### Calculated band gap and electron affinity for films with (010) faces

We calculate the band gap and electron affinity of 8 films with (010) faces with LAK in VASP and collect the values in the table below. All structures were relaxed with PBE before these calculations.

| crystal | crystal structure | film | band gap (eV) | electron affinity (eV) |
|---|---|---|---|---|
| LuSc2N3(010) | Immm | 9.2 Å | 0.6 | 3.0 |
| CuAgS(010) | Cmcm | 10.3 Å | 0.8 | 4.2 |
| Ge3TeSeS(010) | Cm | 6.0 Å | 1.0 | 4.1 |
| Si2GeN4(010) | P2_1/m | 7.5 Å | 1.3 | 4.7 |
| SnS(010) | Pnma | 8.0 Å | 1.4 | 3.8 |
| TaTlS3(010) | Pnma | 3.5 Å | 1.7 | 5.0 |
| MgV2O6(010) | C2/m | 5.2 Å | 2.9 | 5.1 |
| TiO2(010) | Pnma | 9.4 Å | 3.5 | 4.3 |

In most pairs of crystals, the one with the larger electron affinity also has the larger band gap. CuAgS(010) and SnS(010) go against this tendency: CuAgS(010) has the larger electron affinity (4.2 eV against 3.8 eV), yet its band gap is smaller (0.8 eV against 1.4 eV).

Likewise, TaTlS3(010) shows a larger electron affinity than TiO2(010) (5.0 eV versus 4.3 eV) and still has a band gap (1.7 eV) that is smaller than that of TiO2(010) (3.5 eV). The electron affinity ranges from 3.0 eV for LuSc2N3(010) to 5.1 eV for MgV2O6(010).